Using PBE+D3(BJ) in GPAW, we calculated the effective electron mass and effective hole mass of 7 crystals that contain tin, and the results are listed below. The mean atomic mass is not a calculated result. It follows directly from the formula.

```
crystal           electron mass (mₑ)  mean atomic mass (u)  hole mass (mₑ)
Sn2Se3S (P-3m1)                 0.28                    84             0.6
SnPBr (P3m1)                    0.34                    77             0.5
MgSnO2 (Cm)                     0.46                    44             1.0
Hf2SnS6 (P-3m1)                 0.50                    74             0.7
GeSn3S8 (P2/m)                  0.51                    57             0.9
ZrHfSn2S8 (P3m1)                0.63                    64             0.8
ZrSnSe3S (Cm)                   0.79                    80             0.4
```

Of all entries, MgSnO2 has the largest effective hole mass at 1.0 mₑ, and ZrSnSe3S has the smallest effective hole mass at 0.4 mₑ. There is a general tendency for the effective hole mass to be smaller in crystals whose mean atomic mass is higher. Exceptions exist. Take Sn2Se3S: its mean atomic mass, 84 u, is higher than that of SnPBr, 77 u. Yet its effective hole mass, 0.6 mₑ, is larger than that of SnPBr, 0.5 mₑ.